### Table of band gap, formation energy, density of states near the Fermi level and density for crystals that contain gallium

Listed here are the band gap, formation energy, density of states near the Fermi level and density of 8 crystals that contain gallium, each value calculated with MS2 in VASP.

\begin{tabular}{lrrrrr}
\hline
crystal & structure & band gap (eV) & formation energy (eV/atom) & DOS within 0.2 eV of the Fermi level (states/eV per atom) & density (g/cm³) \\
\hline
V3Ga & Pm-3n & 0.00 & -0.232 & 1.693 & 6.9 \\
GaBSbN & Pmn2\_1 & 0.00 & 0.052 & 0.080 & 6.1 \\
Al3Ga2AsN4 & Imm2 & 0.00 & -0.752 & 0.110 & 4.6 \\
GaAlSb2 & C222 & 0.00 & 0.014 & 0.347 & 6.2 \\
GaInAsN & R3m & 0.00 & 0.211 & 0.302 & 6.0 \\
AlGaAsN & R3m & 0.00 & -0.287 & 0.123 & 4.7 \\
Ta3Ga & Pm-3n & 0.00 & -0.117 & 1.376 & 15.1 \\
Nb3Ga & Pm-3n & 0.00 & -0.222 & 1.459 & 8.4 \\
\hline
\end{tabular}

The density ranges from 4.6 g/cm³ for Al3Ga2AsN4 to 15.1 g/cm³ for Ta3Ga. As a rule, the density of states near the Fermi level and the density rise together in this table, though not in every case. One deviation concerns V3Ga and Ta3Ga: with 1.693 states/eV per atom against 1.376 states/eV per atom, V3Ga has the higher density of states near the Fermi level, yet its density, 6.9 g/cm³, is lower than the 15.1 g/cm³ of Ta3Ga. One element changes down its group in V3Ga 6.9 g/cm³, Nb3Ga 8.4 g/cm³, Ta3Ga 15.1 g/cm³, and each time the density goes up.